We calculated the electron affinity, minimum direct gap and ionisation energy of 12 films with (11-20) faces with PBE+D3 as implemented in GPAW, and the values are collected in the table. Before the properties were calculated, each structure had been relaxed at the PBE level.

| crystal | crystal structure | film | electron affinity (eV) | minimum direct gap (eV) | ionisation energy (eV) |
|---|---|---|---|---|---|
| GePb3C2(11-20) | P3m1 | 4.0 Å | 4.04 | 0.6 | 4.51 |
| Ga2InSbAs2(11-20) | P3m1 | 8.6 Å | 3.94 | 0.9 | 4.84 |
| GaInAsP(11-20) | P3m1 | 8.3 Å | 3.89 | 1.4 | 5.28 |
| Mg2AsI(11-20) | R3m | 8.9 Å | 3.80 | 1.4 | 5.12 |
| AlInSbP(11-20) | P3m1 | 8.5 Å | 3.77 | 1.3 | 4.73 |
| MgZnCdTe3(11-20) | P3m1 | 9.1 Å | 3.69 | 1.8 | 5.46 |
| GaP(11-20) | – | 8 Å, P at the surface | 3.69 | 2.0 | 5.51 |
| AlGaSbP(11-20) | R3m | 4.1 Å | 3.68 | 1.7 | 5.36 |
| ZnCdTe2(11-20) | P3m1 | 9.0 Å | 3.62 | 1.8 | 5.39 |
| AlH3(11-20) | R-3c | 4.5 Å | 3.38 | 3.1 | 6.40 |
| LiCuCl2(11-20) | P3m1 | 5.8 Å | 2.87 | 2.5 | 5.32 |
| Sr2IBrCl2(11-20) | R3m | 4.8 Å | 2.26 | 4.1 | 6.35 |

The highest ionisation energy in the set belonged to AlH3(11-20), at 6.40 eV, while GePb3C2(11-20) had the lowest ionisation energy, at 4.51 eV. On the whole, the minimum direct gap and the ionisation energy rose together: crystals whose minimum direct gap was larger mostly also had a higher ionisation energy. The trend was broken by LiCuCl2(11-20) and MgZnCdTe3(11-20): although the minimum direct gap was larger for LiCuCl2(11-20) (2.5 eV) than for MgZnCdTe3(11-20) (1.8 eV), the ionisation energy of LiCuCl2(11-20) was lower, at 5.32 eV against 5.46 eV. A mean ionisation energy of 4.95 eV was found for the 3 crystals that contain indium, against 5.49 eV for the others.